Calculated minimum direct gaps of crystals that contain oxygen

For 15 crystals that contain oxygen, the table lists minimum direct gaps. These are calculated values, obtained with GLLB-SC in GPAW 26.7.0. Bear in mind that the structures were relaxed with a different method, PBEsol, before these runs. I worked out the mean atomic mass from each formula, so it isn't a product of the calculations.

| crystal | minimum direct gap (eV) | mean atomic mass (u) |
|---|---|---|
| ScAlGaInO6 (R3) | 5.501 | 35.25 |
| Sr2ZrSnO6 (P4/m) | 6.453 | 48.12 |
| ZrSi2GeO8 (C2) | 7.960 | 29.00 |
| TiZn2SnO6 (R3) | 4.849 | 39.33 |
| NaNbO3 (Pnma) | 4.286 | 32.78 |
| NaScO2 (R-3m) | 7.923 | 24.99 |
| Ba2MgWO6 (Fm-3m) | 5.108 | 57.88 |
| Ba2ZrTiO6 (Fm-3m) | 4.745 | 50.97 |
| NbInTe2O2 (P2_1) | 1.020 | 82.49 |
| Sr4As2O (I4/mmm) | 2.837 | 73.76 |
| SiSn3O8 (R-3) | 3.373 | 42.68 |
| MgO (P6_3/mmc) | 6.584 | 20.15 |
| CdSO4 (I-4) | 7.321 | 34.74 |
| LiTaO3 (R-3c) | 5.889 | 47.18 |
| SnSiO4 (P2_1) | 5.263 | 35.13 |

There is a general tendency for the mean atomic mass to be lower where the minimum direct gap is larger. Sr2ZrSnO6 goes against this: its minimum direct gap is larger than that of NaNbO3 (6.453 eV against 4.286 eV), yet its mean atomic mass is higher (48.12 u against 32.78 u). Of all the crystals here, ZrSi2GeO8 has the largest minimum direct gap (7.960 eV) and NbInTe2O2 the smallest (1.020 eV).